Calculated values of substitution energy, change in volume per atom and distance to the site's neighbours are given for 7 point defects in crystals that contain caesium. All calculations were carried out in MACE at the MACE-MPA-0+D3(BJ) level.

```
crystal     crystal structure                                                             defect  substitution energy (eV)  change in volume (%)  mean distance to neighbours (Å)
Cs2NaLaCl6              Fm-3m                                         Ca-doped, cell of 40 atoms                     -1.04                 0.602                            2.697
Cs2SnI5Br                I4mm                                         Nb-doped, cell of 36 atoms                     -0.52                -1.067                            2.753
Cs2LiYCl6               Fm-3m                                         Rb-doped, cell of 40 atoms                      0.17                -0.636                            3.661
CsCaH3                   R-3m  Lu-doped, −1% biaxial strain in the (111) plane, cell of 35 atoms                      0.20                -0.850                            2.119
CsKScAgCl6              F-43m                                         Hg-doped, cell of 40 atoms                      0.72                 1.367                            2.733
Cs3RbI2Br2               R-3m                                         Te-doped, cell of 32 atoms                      2.50                 0.753                            3.756
Cs4SnS4                 P-43m                                          N-doped, cell of 36 atoms                      4.17                 1.734                            2.107
```

Crystals with a larger change in volume per atom tend to have a higher substitution energy as well. An exception to this tendency is Ca-doped Cs2NaLaCl6: its change in volume per atom is larger than that of Lu-doped CsCaH3 (0.602 % against -0.850 %), yet its substitution energy is lower (-1.04 eV against 0.20 eV). Of all entries, N-doped Cs4SnS4 has the largest change in volume per atom, at 1.734 %, and Nb-doped Cs2SnI5Br the smallest, at -1.067 %.

The defects are neutral, and their energies are given for atoms exchanged with the pure elements.